Mean nearest-neighbour distance, c-axis phonon-limited resistivity at 300 K and transverse speed of sound of crystals that contain zirconium from calculation

Covered here: 16 crystals that contain zirconium, each with its mean nearest-neighbour distance, c-axis phonon-limited resistivity at 300 K and transverse speed of sound as calculated by PBEsol in the unnamed plane-wave code.

\begin{tabular}{lrrrr}
\hline
crystal & structure & mean nearest-neighbour distance (Å) & c-axis phonon-limited resistivity at 300 K (μΩ cm) & transverse speed of sound (km/s) \\
\hline
ZrTaNb2N4 & P-6m2 & 2.1926 & 52.12 & 4.482 \\
ZrTaSi2 & R-3m & 2.5854 & 49.59 & 2.764 \\
Zr3Al3NiCu2 & P-62m & 2.5576 & 37.97 & 3.495 \\
Zr2WSi2 & P4/mbm & 2.5486 & 37.19 & 3.797 \\
ZrAlNi2 & P6\_3/mmc & 2.4960 & 24.77 & 3.136 \\
ZrHf2TiN4 & I-4m2 & 2.2127 & 22.08 & 4.057 \\
ZrTaAl2 & P4/mmm & 2.8712 & 19.64 & 2.893 \\
Zr2HfN3 & I4/mmm & 2.2471 & 17.54 & 4.143 \\
LaZrN2 & R-3m & 2.3580 & 17.02 & 4.044 \\
Zr2TiN3 & P-3m1 & 2.2062 & 15.09 & 4.952 \\
Zr3C2N & I4/mmm & 2.3075 & 14.53 & 5.135 \\
Zr2HfCN2 & I4/mmm & 2.2776 & 14.50 & 4.448 \\
Zr2TaSi2 & P4/mbm & 2.5762 & 14.13 & 3.768 \\
Zr3HfN4 & I4/mmm & 2.2583 & 13.73 & 4.242 \\
ZrTaN2 & P-6m2 & 2.2111 & 13.22 & 3.927 \\
ScZrN2 & R-3m & 2.2533 & 11.93 & 5.419 \\
\hline
\end{tabular}

Among all entries, ScZrN2 shows the highest transverse speed of sound (5.419 km/s) and ZrTaSi2 the lowest (2.764 km/s). Transverse speed of sound and mean nearest-neighbour distance tend to move in opposite directions here: where the transverse speed of sound is higher, the mean nearest-neighbour distance is usually smaller. Zr3C2N and ZrTaN2 run against this tendency: Zr3C2N has the higher transverse speed of sound of the two (5.135 km/s against 3.927 km/s), yet its mean nearest-neighbour distance is larger (2.3075 Å against 2.2111 Å). Zr2HfCN2 is another exception: its transverse speed of sound is higher than that of ZrHf2TiN4 (4.448 km/s vs. 4.057 km/s), yet its mean nearest-neighbour distance is larger (2.2776 Å vs. 2.2127 Å). Averaged over the 10 crystals that contain nitrogen, the transverse speed of sound is 4.485 km/s. For the rest, it is 3.309 km/s.